Here are calculated effective electron mass and band gap for 12 crystals that contain fluorine. The calculations were done with WC in SIESTA. The mean atomic mass column comes from the chemical formula alone.

| crystal | structure | electron mass (mₑ) | mean atomic mass (u) | band gap (eV) |
|---|---|---|---|---|
| CaF2 | fluorite | 0.54 | 26 | 7.287 |
| GaH3NF3 | Aem2 | 0.56 | 18 | 5.297 |
| BaSrF4 | P4/mmm | 0.52 | 50 | 6.677 |
| BaBrF | P4/nmm | 0.55 | 79 | 5.130 |
| Ag5Cl4F | I4/mmm | 0.29 | 70 | 0.341 |
| Ga4As3F3 | Cm | 0.07 | 56 | 0.666 |
| K4LiF5 | R-3m | 0.56 | 26 | 6.180 |
| AlCuNF | P3m1 | 0.45 | 31 | 0.871 |
| CaClF | P4/nmm | 0.70 | 32 | 5.714 |
| Ga4N3F3 | Cm | 0.16 | 38 | 0.544 |
| CaMgNF | I-4m2 | 0.25 | 24 | 0.698 |
| ScCuNF | P3m1 | 0.54 | 35 | 0.860 |

On the whole, band gap rises with effective electron mass in this table, with some exceptions. GaH3NF3 does not fit the trend. Compared with CaF2, its effective electron mass is larger (0.56 mₑ against 0.54 mₑ), while its band gap is smaller (5.297 eV against 7.287 eV). A further case is BaBrF compared with BaSrF4. Its effective electron mass is larger (0.55 mₑ versus 0.52 mₑ), and still the band gap comes out smaller for BaBrF, at 5.130 eV against 6.677 eV for BaSrF4.